**Maximum shift of a host atom, outward shift of the neighbours and defect formation energy of point defects in crystals that contain nitrogen**

Below are the maximum shift of a host atom, outward shift of the neighbours and defect formation energy of 7 point defects in crystals that contain nitrogen. All values were calculated with PET-MAD-S 1.6 using UPET.

| crystal | crystal structure | defect | max. shift of a host atom (Å) | mean outward shift of neighbours (Å) | defect formation energy (eV) |
|---|---|---|---|---|---|
| HfTiCN | R3m | N vacancy, cell of 27 atoms | 0.10 | 0.1 | 3.5 |
| ZrMoN2 | P-6m2 | N vacancy, cell of 35 atoms | 0.07 | 0.0 | 2.6 |
| Sc2AlGa2N5 | R-3m | Ga-on-Al antisite, cell of 40 atoms | 0.04 | 0.0 | 2.4 |
| TiNbCN | I-4m2 | N vacancy (next to 2 Nb and 4 Ti), cell of 31 atoms | 0.08 | 0.1 | 2.4 |
| Hf4CN3 | Cmmm | Hf vacancy (next to 1 C and 5 N), cell of 31 atoms | 0.11 | 0.1 | 2.6 |
| Zr2HfN3 | P-3m1 | N vacancy (next to 6 Zr), cell of 23 atoms | 0.03 | 0.0 | 3.0 |
| Hf2CN | P-3m1 | C-on-N antisite, cell of 36 atoms | 0.03 | 0.0 | 2.2 |

As a rough rule here, the larger the outward shift of the neighbours, the larger the maximum shift of a host atom. If we take only the 4 crystals that contain carbon, their mean maximum shift of a host atom is 0.08 Å, while the rest of the table averages 0.05 Å. Defects are taken as neutral throughout, and atoms are exchanged with the pure elements when computing their energies.